This table covers 10 crystals of two elements and gives volume per atom and formation energy for each. The values come from PET-OMAD-S calculations run in UPET 0.3.1.

| crystal | structure | volume per atom (Å³) | formation energy (eV/atom) |
|---|---|---|---|
| SiSn2 | Imm2 | 29.28 | 0.108 |
| NbTe4 | P4/mcc | 28.71 | -0.336 |
| NaHg | CsCl type | 24.39 | -0.225 |
| Ga6As | R-3m | 23.29 | 0.017 |
| CdS | NiAs type | 20.03 | -0.501 |
| Ag3Sb | Pmmn | 18.62 | 0.021 |
| InAu3 | Pmmn | 17.85 | -0.132 |
| Nb3W | R-3m | 16.99 | -0.005 |
| TiAl5 | R-3c | 15.80 | -0.210 |
| TiMo | P2_1/m | 15.45 | -0.109 |

Here the volume per atom of a crystal does not help to predict its formation energy. No crystal in the table exceeds SiSn2 in formation energy, at 0.108 eV/atom. None falls below CdS, at -0.501 eV/atom.